Formation energy and band gap for a set of crystals that contain zirconium

Listed: formation energy and band gap of 6 crystals that contain zirconium, computed with PBEsol in Quantum ESPRESSO. No calculation was needed for the mean atomic mass, which follows directly from the formula.

| crystal | mean atomic mass (u) | formation energy (eV/atom) | band gap (eV) |
|---|---|---|---|
| Zr3Hg (Pm-3n) | 119 | -0.275 | 0.00 |
| ZrZnN2 (P3m1) | 46 | -1.050 | 2.07 |
| Zr2Hf2TiS10 (R-3m) | 61 | -1.308 | 0.00 |
| Zr2HfTiO8 (R3m) | 45 | -3.357 | 1.99 |
| Sr2ZrHfO6 (C2/m) | 54 | -3.443 | 3.81 |
| ZrHf2O6 (Immm) | 60 | -3.535 | 3.53 |

Where the band gap is larger, the formation energy is usually lower. Compare ZrZnN2 (band gap 2.07 eV, formation energy -1.050 eV/atom) with Zr2Hf2TiS10 (band gap 0.00 eV, formation energy -1.308 eV/atom). ZrZnN2 has the larger band gap, yet the higher formation energy. The mean band gap is 3.11 eV for the 3 crystals that contain oxygen and 0.69 eV for all others.